**Minimum direct gap, ionisation energy, electron affinity and surface energy of films that contain osmium**

For 6 films that contain osmium, the minimum direct gap, ionisation energy, electron affinity and surface energy were calculated with PBEsol, using VASP 6.6.1, and the results are collected in the following table.

```
crystal,crystal structure,film,minimum direct gap (eV),ionisation energy (eV),electron affinity (eV),surface energy (J/m²)
OsP2(010),Pnnm,11.8 Å,0.6,5.4,4.91,2.1
OsS2(001),Pa-3,11.2 Å,0.4,5.0,4.59,1.6
OsSbSe(010),P2_1/c,12.6 Å,0.4,4.8,4.58,1.3
OsSe2(001),Pa-3,8.9 Å,0.3,4.8,4.54,1.4
Mg2OsH6(111),Fm-3m,11.5 Å,3.2,5.2,1.96,0.5
SrCaOsH6(110),F-43m,5.2 Å,2.2,3.9,1.69,0.7
```

A tendency can be seen in the table: a larger electron affinity mostly comes with a higher surface energy. OsSbSe(010) and OsSe2(001) form an exception: with electron affinity values of 4.58 eV and 4.54 eV, the surface energy of OsSbSe(010) (1.3 J/m²) is lower than that of OsSe2(001) (1.4 J/m²). OsP2(010) shows the highest surface energy in the table (2.1 J/m²), while the lowest belongs to Mg2OsH6(111) (0.5 J/m²).